For 13 films with (001) faces, the ionisation energy, surface energy and minimum direct gap were calculated with PBE. The calculations were performed with VASP, and the results are collected in the table.

\begin{tabular}{lrrrrr}
\hline
crystal & crystal structure & film & ionisation energy (eV) & surface energy (J/m²) & minimum direct gap (eV) \\
\hline
Sc2InN3(001) & Immm & 14.5 Å & 3.71 & 2.51 & 0.36 \\
HfTiO4(001) & C2/m & 19.5 Å & 8.40 & 1.13 & 3.02 \\
MgF2(001) & rutile & 7.7 Å & 7.79 & 0.98 & 5.91 \\
ZnSnO3(001) & C2/m & 22.9 Å & 7.70 & 0.77 & 1.60 \\
MgH2(001) & rutile & 6.0 Å & 5.66 & 0.64 & 4.05 \\
TeO2(001) & P2\_12\_12\_1 & 13.2 Å & 6.92 & 0.44 & 3.05 \\
CsGaS2(001) & C2/c & 11.0 Å & 5.23 & 0.34 & 2.64 \\
SrI2(001) & Pnma & 8.5 Å & 6.34 & 0.31 & 2.30 \\
BaS(001) & rock salt & 16.1 Å & 4.24 & 0.31 & 2.13 \\
Na2SO4(001) & Fddd & 6.2 Å & 6.99 & 0.29 & 4.61 \\
GaSb(001) & Pa-3 & 3.8 Å & 5.15 & 0.24 & 1.41 \\
PbTe(001) & rock salt & 16.4 Å & 4.64 & 0.17 & 0.90 \\
K2SnTe3(001) & Cmce & 8.8 Å & 5.35 & 0.15 & 1.43 \\
\hline
\end{tabular}

The minimum direct gap ranges from 0.36 eV for Sc2InN3(001) to 5.91 eV for MgF2(001). In general, a higher ionisation energy is accompanied by a larger minimum direct gap. Counter to this tendency, the minimum direct gap of ZnSnO3(001) (1.60 eV) is smaller than that of MgH2(001) (4.05 eV), even though the ionisation energy of ZnSnO3(001) is higher (7.70 eV vs 5.66 eV). Although the ionisation energies of MgF2(001) and ZnSnO3(001) are almost equal, at 7.79 eV and 7.70 eV, their minimum direct gaps are clearly different, at 5.91 eV and 1.60 eV.